The table lists the density and mean nearest-neighbour distance of 9 crystals of space group P6_3/mcm, calculated with SevenNet-l3i5 in SevenNet. No calculation is required for the mean atomic mass, which is fixed by the formula.

```
crystal   density (g/cm³)  mean nearest-neighbour distance (Å)  mean atomic mass (u)
La5Sn3                6.3                               3.3067                 131.3
Hf5Si3               10.9                               2.7204                 122.1
La5Ge3                6.2                               3.1529                 114.1
Zr5CuSb3              7.8                               2.8412                  98.3
La5Si3                5.5                               3.1305                  97.4
Zr5AlSb3              7.3                               2.8810                  94.3
Nb5Si3                6.9                               2.6205                  68.6
Zr5Si3                5.8                               2.7531                  67.5
Nb5P6                 5.9                               2.5248                  59.1
```

The largest mean nearest-neighbour distance in the table is found for La5Sn3 (3.3067 Å), the smallest for Nb5P6 (2.5248 Å). A tendency is seen for the mean atomic mass to be higher where the mean nearest-neighbour distance is larger. One deviation is found for La5Si3 and Hf5Si3. The mean nearest-neighbour distance is 3.1305 Å for La5Si3 and 2.7204 Å for Hf5Si3, while the mean atomic mass is 97.4 u and 122.1 u, so the mean atomic mass of La5Si3 is lower despite its larger mean nearest-neighbour distance.